**Properties of point defects in crystals that contain zirconium: defect formation energy, maximum shift of a host atom and outward shift of the neighbours**

Listed here are defect formation energy, maximum shift of a host atom and outward shift of the neighbours for 12 point defects in crystals that contain zirconium. The values were obtained from calculations with SevenNet-0 in SevenNet.

```json
[
  {"crystal": "Ba2ZrSnO6", "crystal structure": "Fm-3m", "defect": "Zr vacancy, cell of 39 atoms", "defect formation energy (eV)": 15.006, "max. shift of a host atom (Å)": 0.171, "mean outward shift of neighbours (Å)": 0.1},
  {"crystal": "Zr3TiC4", "crystal structure": "Pm-3m", "defect": "Ti vacancy, cell of 31 atoms", "defect formation energy (eV)": 7.287, "max. shift of a host atom (Å)": 0.169, "mean outward shift of neighbours (Å)": 0.2},
  {"crystal": "ZrN", "crystal structure": "rock salt", "defect": "N vacancy, cell of 31 atoms", "defect formation energy (eV)": 2.995, "max. shift of a host atom (Å)": 0.019, "mean outward shift of neighbours (Å)": 0.0},
  {"crystal": "ScZrTaO6", "crystal structure": "P4_2nm", "defect": "Ta vacancy, cell of 35 atoms", "defect formation energy (eV)": 17.560, "max. shift of a host atom (Å)": 0.819, "mean outward shift of neighbours (Å)": 0.3},
  {"crystal": "ZrNbCN", "crystal structure": "P4/mmm", "defect": "C vacancy, cell of 31 atoms", "defect formation energy (eV)": 1.167, "max. shift of a host atom (Å)": 0.110, "mean outward shift of neighbours (Å)": 0.1},
  {"crystal": "BaZr2PbO6", "crystal structure": "Amm2", "defect": "O vacancy (6-fold site), cell of 29 atoms", "defect formation energy (eV)": 5.474, "max. shift of a host atom (Å)": 0.575, "mean outward shift of neighbours (Å)": 0.1},
  {"crystal": "Sr2ZrHfO6", "crystal structure": "Pmna", "defect": "Zr-on-Hf antisite, cell of 40 atoms", "defect formation energy (eV)": 0.781, "max. shift of a host atom (Å)": 0.033, "mean outward shift of neighbours (Å)": 0.0},
  {"crystal": "Ba3ZrSnO7", "crystal structure": "I4mm", "defect": "O vacancy (next to 1 Sn and 1 Zr), cell of 23 atoms", "defect formation energy (eV)": 4.638, "max. shift of a host atom (Å)": 0.192, "mean outward shift of neighbours (Å)": 0.0},
  {"crystal": "ZrHfGe2O8", "crystal structure": "I-4", "defect": "Ge vacancy (site 2 of 2), cell of 23 atoms", "defect formation energy (eV)": 10.893, "max. shift of a host atom (Å)": 0.210, "mean outward shift of neighbours (Å)": 0.2},
  {"crystal": "Zr2AuIrSn2", "crystal structure": "R3m", "defect": "Au vacancy, cell of 23 atoms", "defect formation energy (eV)": 1.362, "max. shift of a host atom (Å)": 0.154, "mean outward shift of neighbours (Å)": -0.1},
  {"crystal": "ZrAlB4", "crystal structure": "Pmmm", "defect": "Zr-on-Al antisite, cell of 24 atoms", "defect formation energy (eV)": -2.979, "max. shift of a host atom (Å)": 0.099, "mean outward shift of neighbours (Å)": 0.0},
  {"crystal": "Zr6Al16Co7", "crystal structure": "Fm-3m", "defect": "Zr-on-Co antisite (site 1 of 2), cell of 29 atoms", "defect formation energy (eV)": 2.030, "max. shift of a host atom (Å)": 0.205, "mean outward shift of neighbours (Å)": 0.2}
]
```

The largest maximum shift of a host atom in the table is found for the Ta vacancy in ScZrTaO6 (0.819 Å), the smallest for the N vacancy in ZrN (0.019 Å). Crystals with a higher defect formation energy mostly have a larger maximum shift of a host atom as well. One exception is given by the Zr vacancy in Ba2ZrSnO6 and the O vacancy in BaZr2PbO6, with values of defect formation energy of 15.006 eV and 5.474 eV and values of maximum shift of a host atom of 0.171 Å and 0.575 Å. Here the crystal with the higher defect formation energy, the Zr vacancy in Ba2ZrSnO6, has the smaller maximum shift of a host atom. A further exception is given by the Ti vacancy in Zr3TiC4 and the Zr-on-Co antisite in Zr6Al16Co7: the defect formation energy of the Ti vacancy in Zr3TiC4 is higher (7.287 eV against 2.030 eV), yet its maximum shift of a host atom is smaller (0.169 Å against 0.205 Å). A mean maximum shift of a host atom of 0.333 Å is found for the 6 crystals that contain oxygen. For the others, the mean is 0.126 Å.

All defects are taken as neutral. Their energies refer to atoms exchanged with the pure elements.